Calculated electronic permittivity, band gap and maximum zone-centre phonon frequency without LO shift for crystals that contain sodium

This page collects 7 crystals that contain sodium together with their electronic permittivity, band gap and maximum zone-centre phonon frequency without LO shift, which we calculated with LDA using Quantum ESPRESSO.

| crystal | electronic relative permittivity | band gap (eV) | max. phonon at Γ, no LO shift (cm⁻¹) |
|---|---|---|---|
| Cs2NaYF6 (Fm-3m) | 2.44 | 7.40 | 493.32 |
| Na3ClO (Pm-3m) | 2.98 | 2.16 | 447.39 |
| KNaH2 (P4/mmm) | 3.24 | 2.13 | 855.72 |
| Na3PS4 (P-42_1c) | 4.56 | 1.96 | 556.06 |
| NaICl2 (R-3m) | 4.09 | 1.93 | 263.33 |
| NaYAsBr (R3m) | 6.88 | 1.88 | 211.13 |
| K3NaS2 (Fd-3m) | 3.75 | 1.68 | 214.58 |

Sorting the table by maximum zone-centre phonon frequency without LO shift shows the band gap mostly rising with it, so crystals with a higher maximum zone-centre phonon frequency without LO shift usually have a larger band gap. One exception to this is KNaH2, which has a higher maximum zone-centre phonon frequency without LO shift than Cs2NaYF6 (855.72 cm⁻¹ against 493.32 cm⁻¹), yet its band gap of 2.13 eV is smaller than the 7.40 eV of Cs2NaYF6. The maximum zone-centre phonon frequency without LO shift ranges from 211.13 cm⁻¹ for NaYAsBr up to 855.72 cm⁻¹ for KNaH2.